For 10 films with (010) faces the table gives band gap and surface energy. The numbers were calculated with r2SCAN, run in VASP.

```json
[
  {"crystal": "WMo(010)", "crystal structure": "Cmme", "film": "6.7 Å", "band gap (eV)": 0.0, "surface energy (J/m²)": 3.334},
  {"crystal": "UReB4(010)", "crystal structure": "Cmmm", "film": "9.3 Å", "band gap (eV)": 0.0, "surface energy (J/m²)": 2.795},
  {"crystal": "TiSiGe(010)", "crystal structure": "Fdd2", "film": "8.6 Å", "band gap (eV)": 0.0, "surface energy (J/m²)": 1.834},
  {"crystal": "Al3CoNiCu(010)", "crystal structure": "Amm2", "film": "6.1 Å", "band gap (eV)": 0.0, "surface energy (J/m²)": 1.654},
  {"crystal": "TiO2(010)", "crystal structure": "Pbca", "film": "13.8 Å", "band gap (eV)": 2.7, "surface energy (J/m²)": 1.168},
  {"crystal": "AlGa3As3P(010)", "crystal structure": "Cm", "film": "6.0 Å", "band gap (eV)": 0.6, "surface energy (J/m²)": 0.840},
  {"crystal": "GaIn2P3(010)", "crystal structure": "Imm2", "film": "6.1 Å", "band gap (eV)": 0.9, "surface energy (J/m²)": 0.832},
  {"crystal": "Al5SbAs2P2(010)", "crystal structure": "Imm2", "film": "8.1 Å", "band gap (eV)": 0.9, "surface energy (J/m²)": 0.826},
  {"crystal": "Ga2InSb3(010)", "crystal structure": "Imm2", "film": "6.7 Å", "band gap (eV)": 0.2, "surface energy (J/m²)": 0.543},
  {"crystal": "CaCl2(010)", "crystal structure": "Pnnm", "film": "16.2 Å", "band gap (eV)": 5.9, "surface energy (J/m²)": 0.318}
]
```

Looking at surface energy, the range runs from 0.318 J/m² for CaCl2(010) up to 3.334 J/m² for WMo(010). On the whole, the crystals with a larger band gap are the ones with a lower surface energy. Take TiO2(010) and Ga2InSb3(010): the band gap is larger for TiO2(010) (2.7 eV against 0.2 eV), but the surface energy is higher (1.168 J/m² against 0.543 J/m²). For the 3 crystals that contain gallium, the mean surface energy comes to 0.738 J/m². The others average 1.704 J/m².